## Computed density of states near the Fermi level, maximum atomic spin moment and Fermi velocity of selected crystals of the CsCl type

We calculated the density of states near the Fermi level, maximum atomic spin moment and Fermi velocity of 11 crystals of the CsCl type with PBE, using FLEUR. The table shows the results. The calculations used crystal structures that had been relaxed beforehand with PBEsol. The mean atomic mass was not calculated with the method above. It follows from the chemical formula.

| crystal | DOS within 0.2 eV of the Fermi level (states/eV per atom) | mean atomic mass (u) | max. spin moment of an atom (μB) | mean Fermi velocity (×10⁵ m/s) |
|---|---|---|---|---|
| LaSm | 4.9 | 145 | 5.8 | 1.107 |
| ErZn | 8.0 | 116 | 2.4 | 0.468 |
| TiCu | 0.8 | 56 | 0.6 | 2.987 |
| DyAl | 7.4 | 95 | 4.8 | 0.414 |
| GdCd | 1.1 | 135 | 7.2 | 3.110 |
| VFe | 1.3 | 53 | 1.0 | 2.854 |
| CuRh | 1.3 | 83 | 0.7 | 3.238 |
| GdGa | 0.6 | 113 | 7.0 | 4.166 |
| AlFe | 1.1 | 41 | 0.7 | 3.231 |
| MnZn | 0.5 | 60 | 2.7 | 2.880 |
| FePt | 1.3 | 125 | 3.0 | 3.224 |

The largest maximum atomic spin moment belongs to GdCd, at 7.2 μB, while TiCu has the smallest, at 0.6 μB. Crystals with a larger maximum atomic spin moment mostly have a higher mean atomic mass as well. Compared with ErZn, DyAl has a larger maximum atomic spin moment (4.8 μB against 2.4 μB) but a lower mean atomic mass (95 u against 116 u), which runs against the trend. The 3 crystals that contain iron have a mean maximum atomic spin moment of 1.6 μB, while the others have one of 3.9 μB.